Volume per atom and formation energy in a set of crystals of space group Cc that contain tin

We calculated the volume per atom and formation energy of 9 crystals of space group Cc that contain tin with MACE-MPA-0, using MACE, and the results are collected in the table.

| crystal | volume per atom (Å³) | formation energy (eV/atom) |
|---|---|---|
| SiSnN2O | 15.39 | -0.995 |
| Cu2SnS3 | 20.36 | -0.337 |
| Cu2SnTe3 | 29.44 | -0.169 |
| Si3GeSn2N8 | 13.00 | -0.500 |
| Si3Sn3N8 | 13.68 | -0.412 |
| SnO2 | 23.06 | -1.476 |
| Si3Ge4Sn | 23.41 | 0.062 |
| Si2Ge3Sn | 23.86 | 0.062 |
| Mg2SiSnO6 | 12.00 | -2.500 |

By volume per atom alone, SnO2 (23.06 Å³) and Si3Ge4Sn (23.41 Å³) are hard to tell apart. Their formation energies, -1.476 eV/atom and 0.062 eV/atom, are clearly different. On the whole, crystals with a larger volume per atom also have a higher formation energy, though the pattern is not without exceptions. One exception is SnO2 compared with Si3Sn3N8. Although the volume per atom of SnO2 is larger, at 23.06 Å³ against 13.68 Å³, its formation energy of -1.476 eV/atom is lower than the -0.412 eV/atom of Si3Sn3N8.